The table below lists the formation energy and volume per atom of 10 crystals of space group I4/mmm that contain oxygen, calculated with PBE in VASP 6.6.1. With PBE, calculated volumes are usually slightly too large, and the densities correspondingly slightly too low.

```
crystal     formation energy (eV/atom)  volume per atom (Å³)
Si2Bi2O                         -0.296                30.655
Si2Sb2O                         -0.371                27.376
Si2P2O                          -0.666                19.422
CsO2                            -0.819                24.405
Cs2HgO2                         -1.040                30.155
Sr2AgO4                         -1.611                14.951
Ti2N2O                          -1.968                14.322
V2O5                            -2.130                15.617
Sr3Mo2O7                        -2.473                13.729
SrLi2Nb2O7                      -2.723                12.083
```

Of all entries, Si2Bi2O shows the highest formation energy and SrLi2Nb2O7 the lowest, with values of -0.296 eV/atom and -2.723 eV/atom. Crystals with a higher formation energy tend to have a larger volume per atom as well.

Si2P2O and Cs2HgO2 run against this tendency. Si2P2O has the higher formation energy of the two (-0.666 eV/atom and -1.040 eV/atom), while its volume per atom is smaller (19.422 Å³ and 30.155 Å³). A mean formation energy of -0.444 eV/atom is found for the 3 crystals that contain silicon, compared with -1.823 eV/atom for the rest.